# Point defects in crystals that contain hafnium, with calculated maximum gap near the Fermi level and distance to the site's neighbours

This page collects calculated values of maximum gap near the Fermi level and distance to the site's neighbours for 13 point defects in crystals that contain hafnium. All calculations were carried out in the unnamed plane-wave code with PBEsol.

```
crystal	crystal structure	defect	max. gap near the Fermi level (eV)	mean distance to neighbours (Å)
Hf3Ge3N8	Imm2	O-doped, cell of 28 atoms	0.7	2.1265
ZrHf3O8	P-4m2	Ta-doped, cell of 48 atoms	4.0	1.9947
HfPbO3	Pbam	Al-doped, cell of 40 atoms	2.7	1.8318
Zr2HfSe6	–	P-doped, sheet, cell of 36 atoms	0.3	2.5165
Hf3N4	I-43d	Ba-doped, cell of 28 atoms	1.0	2.6026
HfNb3O6	R-3	Se-doped, cell of 40 atoms	0.8	2.5253
HfO2	Pca2_1	12.5% Y	4.3	2.2789
La2MgHfO6	P2_1/c	S-doped, cell of 40 atoms	3.9	2.3491
HfTiCo2Sb2	R3m	25% Sc	1.0	2.6194
Hf2TiSe4S2	–	Bi-doped, sheet, cell of 27 atoms	0.2	3.0655
Hf3TiSe8	–	Cl-doped, sheet, cell of 36 atoms	0.2	2.6312
Hf2SiSnO8	I-4m2	Sb-doped, cell of 48 atoms	2.3	1.9452
ZrHf2TiO8	C222	S-doped, cell of 48 atoms	2.3	2.4204
```

The largest distance to the site's neighbours in the table belongs to Bi-doped Hf2TiSe4S2 (3.0655 Å), and the smallest to Al-doped HfPbO3 (1.8318 Å). There is a general tendency for the maximum gap near the Fermi level to decrease as the distance to the site's neighbours increases, with some departures from it. One departure concerns HfO2 with 12.5% Y and Al-doped HfPbO3. The distance to the site's neighbours is 2.2789 Å for HfO2 with 12.5% Y and 1.8318 Å for Al-doped HfPbO3, while the maximum gap near the Fermi level is 4.3 eV and 2.7 eV respectively, so the maximum gap near the Fermi level of HfO2 with 12.5% Y is larger despite the larger distance to the site's neighbours. Splitting the table by whether the crystals contain selenium gives mean distances to the site's neighbours of 2.7377 Å for those 3 and 2.2694 Å for the rest.